## Calculated volume per atom, shear modulus and Debye temperature for crystals that contain zinc

The numbers below are calculated, not measured. They give volume per atom, shear modulus and Debye temperature for 12 crystals that contain zinc, from MACE-MPA-0+D3(BJ) runs in MACE.

| crystal | structure | volume per atom (Å³) | shear modulus (GPa) | elastic Debye temperature (K) |
|---|---|---|---|---|
| ZnAl6SiN8 | Pm | 10.5 | 108.90 | 826.7 |
| HfZnCdGeO6 | R3 | 11.2 | 88.95 | 502.1 |
| ZnAlGaO4 | Imma | 10.1 | 85.22 | 616.4 |
| MgZn4O5 | C2/m | 9.8 | 77.68 | 551.6 |
| ZnAl4CdO8 | F-43m | 10.1 | 77.17 | 614.3 |
| Mg3ZnSi2Sn2O12 | R3 | 10.2 | 76.45 | 594.5 |
| Sc3Zn2GaO8 | R-3m | 11.7 | 71.64 | 573.4 |
| MgZn2Be2O5 | Cm | 9.7 | 62.31 | 592.0 |
| ZnCdBi4O12 | Pm | 14.1 | 39.03 | 306.6 |
| Mg3Zn4CdO8 | Pm | 12.5 | 36.20 | 398.2 |
| Zn2Sn2As3P | C2 | 24.5 | 27.44 | 262.0 |
| Zn5TeC2 | P-62m | 16.7 | 20.10 | 240.8 |

Volume per atom and Debye temperature tend to go opposite ways. Where the volume per atom is larger, the Debye temperature is usually lower. MgZn4O5 and ZnAl6SiN8 are a counterexample. With 10.5 Å³ against 9.8 Å³, ZnAl6SiN8 has the larger volume per atom. But its Debye temperature is higher: 826.7 K, against 551.6 K for MgZn4O5. ZnAlGaO4 and MgZn2Be2O5 are another exception. ZnAlGaO4 has the larger volume per atom, 10.1 Å³ against 9.7 Å³. Still, its Debye temperature is higher, 616.4 K against 592.0 K. Of these crystals, 9 contain oxygen. Their mean volume per atom is 11.0 Å³, against 17.2 Å³ for the rest.